For 12 point defects in crystals that contain niobium, the maximum shift of a host atom, outward shift of the neighbours and defect formation energy were calculated with SevenNet-l3i5 using SevenNet. The results are collected in the following table.

| crystal | crystal structure | defect | max. shift of a host atom (Å) | mean outward shift of neighbours (Å) | defect formation energy (eV) |
|---|---|---|---|---|---|
| MgTaNbO6 | P4_2nm | O vacancy (site 2 of 3), cell of 35 atoms | 0.36 | 0.28 | 5.09 |
| TaNbAl2O8 | Pnc2 | Ta vacancy, cell of 47 atoms | 0.24 | 0.15 | 17.42 |
| NbS2 | – | S vacancy, sheet, cell of 35 atoms | 0.12 | 0.10 | 2.02 |
| Ba2LaNbO6 | I4/m | O vacancy (6-fold site), cell of 39 atoms | 0.21 | 0.07 | 5.18 |
| LiNbO2 | P6_3/mmc | O vacancy, cell of 31 atoms | 0.11 | 0.05 | 5.42 |
| Ta3Nb2C5 | R-3m | Nb vacancy, cell of 39 atoms | 0.08 | 0.05 | 3.90 |
| NbN | NiAs type | Nb vacancy, cell of 35 atoms | 0.04 | 0.03 | 0.32 |
| TaNbN2 | Imm2 | N vacancy, cell of 31 atoms | 0.05 | 0.03 | 3.71 |
| NbWCN | Pmm2 | N vacancy, cell of 31 atoms | 0.02 | 0.01 | 2.17 |
| TiNb2Al9 | C2/m | Ti-on-Nb antisite, cell of 24 atoms | 0.03 | -0.01 | 0.00 |
| Nb3WC4 | Pm-3m | W-on-Nb antisite, cell of 32 atoms | 0.09 | -0.03 | 1.19 |
| TaNbW2 | Pmmm | Nb vacancy, cell of 31 atoms | 0.13 | -0.10 | 2.49 |

At the two ends of the range in defect formation energy are the Ti-on-Nb antisite in TiNb2Al9, with 0.00 eV, and the Ta vacancy in TaNbAl2O8, with 17.42 eV. A larger maximum shift of a host atom mostly goes together with a higher defect formation energy in this table. One departure from the trend concerns the S vacancy in NbS2 and the Nb vacancy in Ta3Nb2C5. With a maximum shift of a host atom of 0.12 Å, the S vacancy in NbS2 lies above the Nb vacancy in Ta3Nb2C5 at 0.08 Å, but its defect formation energy, 2.02 eV, is lower than that of the Nb vacancy in Ta3Nb2C5, 3.90 eV. Only neutral defects are considered, and the energies refer to exchange of atoms with the pure elements.